The effective electron mass and mean nearest-neighbour distance given here for 7 crystals that contain carbon are results of PBE+D3(BJ) calculations run in Quantum ESPRESSO.

| crystal | electron mass (mₑ) | mean nearest-neighbour distance (Å) |
|---|---|---|
| HgH4C4N2Cl2 (C2/m) | 2.0 | 1.478 |
| Si3CO8 (Cmmm) | 0.5 | 1.687 |
| SiC (P6_3/mmc) | 0.4 | 1.781 |
| GeSiC2 (P-6m2) | 0.4 | 1.824 |
| Ge2CO2 (I-4m2) | 0.3 | 1.846 |
| GeC (P6_3/mmc) | 0.5 | 1.862 |
| BaGeCO (P3m1) | 0.1 | 2.094 |

The largest effective electron mass in the table belongs to HgH4C4N2Cl2, at 2.0 mₑ, and the smallest to BaGeCO, at 0.1 mₑ. As a tendency, the effective electron mass and the mean nearest-neighbour distance move in opposite directions. The tendency does not hold for GeC and SiC. Although GeC has a larger effective electron mass, 0.5 mₑ against 0.4 mₑ, its mean nearest-neighbour distance of 1.862 Å is larger than the 1.781 Å of SiC.